Point defects in crystals that contain oxygen compared by maximum atomic spin moment and gap between filled and empty levels

Collected below are 10 point defects in crystals that contain oxygen and their maximum atomic spin moment and gap between filled and empty levels, each value the result of an HSE06 calculation in Quantum ESPRESSO. These values rest on structures that had already been relaxed with a different method, r2SCAN.

```
crystal    crystal structure                               defect  max. spin moment of an atom (μB)  gap between filled and empty levels (eV)
Li2TiO3                 C2/c  Li-on-Ti antisite, cell of 36 atoms                              0.61                                      1.19
LaVO4               I4_1/amd                              12.5% N                              0.58                                      2.03
CaCu2O2             I4_1/amd                               25% Co                              1.80                                      2.16
TiSi3O8                 P2/m                              12.5% N                              0.62                                      2.69
Sr3P2O8                 R-3m          P vacancy, cell of 51 atoms                              0.26                                      3.06
MgZn2O3                 Imm2                               25% Mn                              4.02                                      2.02
TiO2                  P2_1/c         Ti vacancy, cell of 23 atoms                              0.78                                      1.61
Ba5Ta4O15              P-3m1           Cs-doped, cell of 24 atoms                              0.13                                      0.00
BaSrTi2O6               P4mm                              16.7% N                              0.66                                      0.00
Li2Ti6O13               C2/m                              3.85% N                              0.58                                      2.12
```

MgZn2O3 with 25% Mn tops the list for maximum atomic spin moment with 4.02 μB, while Cs-doped Ba5Ta4O15 comes last with 0.13 μB. Whatever connection there may be between gap between filled and empty levels and maximum atomic spin moment, it does not show up in these numbers. LaVO4 with 12.5% N and MgZn2O3 with 25% Mn have nearly the same gap between filled and empty levels, 2.03 eV and 2.02 eV, but clearly different maximum atomic spin moments: 0.58 μB and 4.02 μB.